Here are 18 crystals that contain tungsten with their mean nearest-neighbour distance and density, calculated with RPBE using SIESTA. The mean atomic mass in the table is not a calculated result. It follows directly from the formula.

```
crystal,mean nearest-neighbour distance (Å),density (g/cm³),mean atomic mass (u)
TiWO4 (Pnc2),1.9665,7.296,49.3
Al5W (P6_322),2.7626,5.677,53.1
Hf2WMoO10 (Cm),1.9023,6.629,56.9
WMoO4 (Pnc2),2.0169,8.447,57.3
WO3 (P4/nmm),1.8388,6.528,58.0
WS3 (ReO3 type),2.3601,4.422,70.0
HfWO4 (Pnc2),2.0316,9.674,71.1
Co3Ni3WMo (P3m1),2.5315,10.945,79.1
Al2W (Cmmm),2.6699,8.534,79.3
WSi2 (P4/mmm),2.4406,8.121,80.0
TiNiCuW (P4mm),2.5749,10.449,88.5
TiCu2W (Pmm2),2.6841,10.109,89.7
ZrWSi (Ima2),2.6451,9.861,101.0
CoW (Pmma),2.6188,15.105,121.4
Re2WMo5 (P-4m2),2.5930,13.414,129.5
WMo (R-3m),2.7383,13.954,139.9
WMo (P4/mmm),2.7597,14.330,139.9
RhW (P4/mmm),2.7682,15.720,143.4
```

Looking at mean nearest-neighbour distance, RhW comes out highest at 2.7682 Å and WO3 lowest at 1.8388 Å. On the whole, the mean atomic mass rises with the mean nearest-neighbour distance in this table. Al5W and WSi2 go the other way. The mean nearest-neighbour distance is 2.7626 Å for Al5W and 2.4406 Å for WSi2, so larger for Al5W, but the mean atomic mass of Al5W is lower, 53.1 u against 80.0 u. Take TiNiCuW and Re2WMo5. Their mean nearest-neighbour distance is almost equal (2.5749 Å against 2.5930 Å), while their mean atomic mass differs clearly (88.5 u against 129.5 u).